Computed minimum direct gap, volume per atom and density of crystals that contain nitrogen

This table gives calculated values of the minimum direct gap, volume per atom and density for 11 crystals that contain nitrogen. The calculations used r2SCAN+D4 and were carried out in the unnamed code.

| crystal | structure | minimum direct gap (eV) | volume per atom (Å³) | density (g/cm³) |
|---|---|---|---|---|
| H4NF | P6_3mc | 6.840 | 10.1 | 1.02 |
| MgBe2N2 | P-3m1 | 5.946 | 7.5 | 3.12 |
| Al2BN3 | Cmc2_1 | 5.492 | 8.7 | 3.41 |
| SiC2N4 | Pn-3m | 4.840 | 20.9 | 1.23 |
| LiH2N | I-4 | 4.143 | 7.7 | 1.24 |
| AlN | P6_3/mmc | 4.098 | 9.6 | 3.53 |
| H2C4SN | P2_1/c | 3.099 | 11.6 | 1.72 |
| HgH4C3NCl2 | P-1 | 3.071 | 13.9 | 3.54 |
| Sr2NF | Fd-3m | 1.775 | 18.7 | 4.63 |
| Al2In3N5 | I-4m2 | 0.872 | 13.2 | 5.89 |
| GaInN2 | P-4m2 | 0.682 | 13.2 | 6.66 |

Crystals with a higher density generally have a smaller minimum direct gap, although the relation is not strict. One deviation concerns MgBe2N2 and SiC2N4. The density is higher for MgBe2N2, at 3.12 g/cm³ against 1.23 g/cm³, but the minimum direct gap of MgBe2N2, 5.946 eV, is larger than that of SiC2N4, 4.840 eV. In the comparison of Al2BN3 with LiH2N, the expected relation is again not observed: Al2BN3 shows the higher density (3.41 g/cm³ versus 1.24 g/cm³), and yet its minimum direct gap of 5.492 eV is larger than the value of 4.143 eV for LiH2N. Taken as a group, the 4 crystals that contain hydrogen reach a mean density of 1.88 g/cm³. The mean for the rest of the table is 4.07 g/cm³.